For 9 crystals of three elements, we calculated the degree of spin polarisation near the Fermi level, maximum atomic spin moment and density of states near the Fermi level with MS2 in VASP, and the results are collected in the table below. Structural relaxation had been carried out beforehand with PBEsol.

```
crystal,structure,degree of spin polarisation (%),max. spin moment of an atom (μB),DOS within 0.2 eV of the Fermi level (states/eV per atom)
MnGa2Fe,P4/mmm,55.05,2.42,0.6
Dy3AlN,Pm-3m,85.23,4.68,1.7
TiVO4,Cmmm,100.00,1.01,0.5
Co6PdPt,P4/mmm,61.65,1.93,0.8
TiTaO4,Cmmm,63.92,0.46,0.4
Co3Au3Ru2,P4mm,32.89,2.10,0.9
Cu2NCl,P3m1,32.55,0.28,0.6
Co2SiGe,Pmn2_1,8.19,0.57,0.2
NdClO,P4/nmm,100.00,2.70,1.3
```

Among the crystals listed, the largest maximum atomic spin moment is found for Dy3AlN, at 4.68 μB, while Cu2NCl has the smallest, at 0.28 μB. With few exceptions, the density of states near the Fermi level is higher where the maximum atomic spin moment is larger. Exceptions do occur. Co2SiGe has a larger maximum atomic spin moment than Cu2NCl (0.57 μB against 0.28 μB), yet its density of states near the Fermi level is lower (0.2 states/eV per atom against 0.6 states/eV per atom).